Each row is one of 6 crystals that contain tellurium. The columns give the volume per atom, Fermi velocity and density of states near the Fermi level. These were calculated in the unnamed plane-wave code with HISS.

```
crystal           volume per atom (Å³)  mean Fermi velocity (×10⁵ m/s)  DOS within 0.2 eV of the Fermi level (states/eV per atom)
TiTe (WC type)                   20.44                           2.757                                                        0.2
NiTeSe (P3m1)                    20.49                           6.200                                                        0.3
NbTe (NiAs type)                 20.93                           5.544                                                        0.6
PdTeSe (P3m1)                    21.95                           6.433                                                        0.3
LuTe (WC type)                   27.77                           4.558                                                        0.8
YTe (WC type)                    29.32                           3.296                                                        1.1
```

The density of states near the Fermi level is highest for YTe (1.1 states/eV per atom) and lowest for TiTe (0.2 states/eV per atom). The volume per atom and the density of states near the Fermi level tend to rise together. A larger volume per atom mostly goes with a higher density of states near the Fermi level. PdTeSe is an exception. Its volume per atom is larger than that of NbTe (21.95 Å³ against 20.93 Å³). But its density of states near the Fermi level is lower: 0.3 states/eV per atom against 0.6 states/eV per atom.